The following table contains the maximum shift of a host atom, outward shift of the neighbours and defect formation energy of 11 magnesium vacancies. These values were obtained by calculation with PET-OMat-S, run in UPET.

| crystal | crystal structure | defect | max. shift of a host atom (Å) | mean outward shift of neighbours (Å) | defect formation energy (eV) |
|---|---|---|---|---|---|
| MgSe | rock salt | Mg vacancy, cell of 53 atoms | 0.086 | 0.06 | 0.5 |
| Mg2Hg | Pnma | Mg vacancy (site 1 of 2), cell of 23 atoms | 0.203 | −0.04 | 0.7 |
| MgZn2 | cubic Laves | Mg vacancy, cell of 23 atoms | 0.107 | −0.02 | 0.9 |
| MgI2 | – | Mg vacancy, sheet, cell of 35 atoms | 0.059 | 0.03 | 1.0 |
| MgS | P6_3mc | Mg vacancy (site 1 of 2), cell of 31 atoms | 0.193 | 0.11 | 2.8 |
| MgCdTe2 | P3m1 | Mg vacancy, cell of 35 atoms | 0.213 | −0.17 | 3.1 |
| MgCd2S3 | P3m1 | Mg vacancy, cell of 23 atoms | 0.182 | 0.10 | 5.5 |
| MgCdS2 | P3m1 | Mg vacancy, cell of 35 atoms | 0.096 | 0.03 | 5.6 |
| Mg2SiGeN4 | P2_1 | Mg vacancy (site 2 of 2), cell of 31 atoms | 0.227 | 0.13 | 6.2 |
| MgZnCdO3 | Cm | Mg vacancy, +1% biaxial strain in the (11-20) plane, cell of 23 atoms | 0.173 | 0.16 | 7.1 |
| Mg2ZnCdO4 | P3m1 | Mg vacancy (site 2 of 2), cell of 31 atoms | 0.281 | 0.18 | 8.1 |

Crystals with a larger outward shift of the neighbours tended to have a higher defect formation energy as well. This tendency did not hold for the Mg vacancy in MgSe and the Mg vacancy in MgCdTe2. Although the Mg vacancy in MgSe had the larger outward shift of the neighbours (0.06 Å against −0.17 Å), its defect formation energy of 0.5 eV was lower than the 3.1 eV of the Mg vacancy in MgCdTe2. All defects were treated as neutral, and their energies referred to atoms exchanged with the pure elements.